# Crystals that contain nickel and their formation energies

For 14 crystals that contain nickel I have computed the formation energies with PBE, using Quantum ESPRESSO. The results are collected in the table below. The mean atomic mass in the table is not a result of the calculations. It follows directly from the chemical formula.

| crystal | structure | formation energy (eV/atom) | mean atomic mass (u) |
|---|---|---|---|
| Ti2FeNiO6 | R3 | -2.13 | 31 |
| Co4NiSi10 | R-3m | -0.44 | 38 |
| Ti2VNiSi4 | Pm | -0.46 | 40 |
| InFeNiO4 | R3m | -1.09 | 42 |
| Ti2CoNiSi2 | P2_1/m | -0.81 | 45 |
| NiAuSi4 | P4/mmm | -0.01 | 61 |
| VCo2Ni2Mo | C2 | -0.07 | 64 |
| In3Ni9C | P4/mmm | -0.06 | 68 |
| TaAl2Ni | Heusler | -0.05 | 73 |
| Ni3Sn | Pmmn | -0.16 | 74 |
| Ni3Sb | P6_3/mmc | -0.10 | 74 |
| Ni2PtSi | Pmm2 | -0.32 | 85 |
| NiRhRu2 | P3m1 | 0.04 | 91 |
| CdNiSb4 | P2_1/c | 0.00 | 110 |

I find that mean atomic mass and formation energy tend to rise together: where the mean atomic mass is higher, the formation energy is usually higher as well. Consider Ni2PtSi and NiAuSi4. The mean atomic mass is 85 u for Ni2PtSi and 61 u for NiAuSi4, so Ni2PtSi has the higher mean atomic mass. Its formation energy, however, is lower: -0.32 eV/atom, as against -0.01 eV/atom. I have separated the 3 crystals that contain titanium from the rest. Their mean formation energy is -1.13 eV/atom, against -0.21 eV/atom for the others.